Band gaps in crystals that contain aluminium

I ran HLE17 calculations in VASP for 6 crystals that contain aluminium, and the table collects the resulting band gaps. Before these calculations, I had relaxed the crystal structures with r2SCAN. The mean atomic mass is not a result of the calculations. I read it off the formula.

| crystal | mean atomic mass (u) | band gap (eV) |
|---|---|---|
| Cr2Al (I4/mmm) | 44 | 0.000 |
| TaAlPt (half-Heusler) | 134 | 0.198 |
| AlAuO2 (P6_3/mmc) | 64 | 1.267 |
| Al4Ag3AuO8 (Imm2) | 47 | 1.498 |
| AlP (zinc blende) | 29 | 2.797 |
| AlN (P4_2/mnm) | 20 | 4.628 |

The band gaps range from 0.000 eV for Cr2Al up to 4.628 eV for AlN. I see a general tendency for the band gap to be smaller when the mean atomic mass is higher. It is a tendency, not a law. The rule does not hold for AlAuO2 compared with Cr2Al. Its mean atomic mass is higher (64 u versus 44 u), but its band gap is larger (1.267 eV versus 0.000 eV).